## Crystals that contain sulfur: density and minimum direct gap

Listed below are the density and minimum direct gap of 13 crystals that contain sulfur. All values were obtained from calculations with LDA in SIESTA 5.4.2.

| crystal | density (g/cm³) | minimum direct gap (eV) |
|---|---|---|
| Te8S (C2) | 6.4 | 0.17 |
| Ge2TeS (R3m) | 5.6 | 0.34 |
| ZrHfS4 (P2/m) | 5.3 | 0.64 |
| Mo2TeS3 (Imm2) | 6.0 | 0.73 |
| Zr2SeS3 (P3m1) | 4.6 | 0.94 |
| GaInTeS (Pmn2_1) | 5.9 | 0.96 |
| WMoSe3S (P3m1) | 8.0 | 1.13 |
| Zn4Te2SeS (P-42m) | 5.6 | 1.15 |
| CdS (P3m1) | 5.1 | 1.15 |
| ZnCd3S4 (Cm) | 4.9 | 1.31 |
| W2Se3S (P3m1) | 9.4 | 1.38 |
| ZnPbSeS (R3m) | 6.0 | 1.52 |
| CaSO4 (P6_222) | 2.7 | 6.09 |

- The lowest density is obtained for CaSO4, with 2.7 g/cm³, and the highest for W2Se3S, with 9.4 g/cm³.
- Within this table, the minimum direct gap gives no clear indication of the density.
- For WMoSe3S and CdS, the minimum direct gap is almost equal (1.13 eV and 1.15 eV), while the density is clearly not (8.0 g/cm³ and 5.1 g/cm³).